The table below lists band gaps for 10 crystals of space group F-43m, calculated with r2SCAN in GPAW. The calculations used structures previously relaxed with LDA. Mean atomic mass is taken from the formula and is not an output of the calculations.

| crystal | band gap (eV) | mean atomic mass (u) |
|---|---|---|
| YInCu4 | 0.0 | 76.3 |
| YCu4Pt | 0.0 | 89.7 |
| BaNaZrTaO6 | 3.3 | 52.8 |
| SiGeO4 | 5.2 | 27.5 |
| YInAu4 | 0.0 | 165.3 |
| BaNaZrBiO6 | 2.2 | 55.7 |
| InAgAuPd | 0.0 | 131.5 |
| BaSrTiSnO6 | 3.7 | 48.8 |
| BaNaZrNbO6 | 2.9 | 44.0 |
| LuCu4Pt | 0.0 | 104.0 |

The table shows a tendency for mean atomic mass to be lower where band gap is larger. An exception: BaNaZrTaO6 has a band gap of 3.3 eV against 2.9 eV for BaNaZrNbO6, so the larger value, but a mean atomic mass of 52.8 u against 44.0 u, which is higher. Mean band gap is 3.5 eV for the 5 crystals that contain oxygen and 0.0 eV for the rest.